### Computed transverse speed of sound and isotopically pure lattice thermal conductivity at 300 K of crystals of space group P3m1

This page collects calculated values of transverse speed of sound and isotopically pure lattice thermal conductivity at 300 K for 10 crystals of space group P3m1. All calculations were carried out in UPET with PET-OMAD-S.

```
crystal     transverse speed of sound (km/s)  lattice thermal conductivity at 300 K, single isotopes (W/(m K))
ScAlN2                                  4.40                                                              72.8
ZrGeC2                                  2.97                                                              45.1
Al2GaP3                                 3.83                                                              44.0
Al2GaAs3                                2.94                                                              34.7
AlGaSbAs                                2.46                                                              14.9
Zn3CdSe2S2                              2.24                                                               8.6
ScGaInN3                                3.71                                                               5.5
MgCd2Se3                                1.66                                                               4.7
Zn2Cd2TeS3                              1.91                                                               2.7
MgHgTe2                                 1.35                                                               1.2
```

Crystals with a higher isotopically pure lattice thermal conductivity at 300 K tend to have a higher transverse speed of sound as well, although the trend is not without exceptions. One departure concerns Al2GaAs3 and ScGaInN3. The isotopically pure lattice thermal conductivity at 300 K is 34.7 W/(m K) for Al2GaAs3 and 5.5 W/(m K) for ScGaInN3, while the transverse speed of sound is 2.94 km/s and 3.71 km/s respectively, so the transverse speed of sound of Al2GaAs3 is lower despite the higher isotopically pure lattice thermal conductivity at 300 K.

Averaged over the 3 crystals that contain cadmium, the transverse speed of sound is 1.94 km/s. The remaining crystals average 3.09 km/s. Of all entries, ScAlN2 shows the highest transverse speed of sound (4.40 km/s). At the other end stands MgHgTe2, with 1.35 km/s.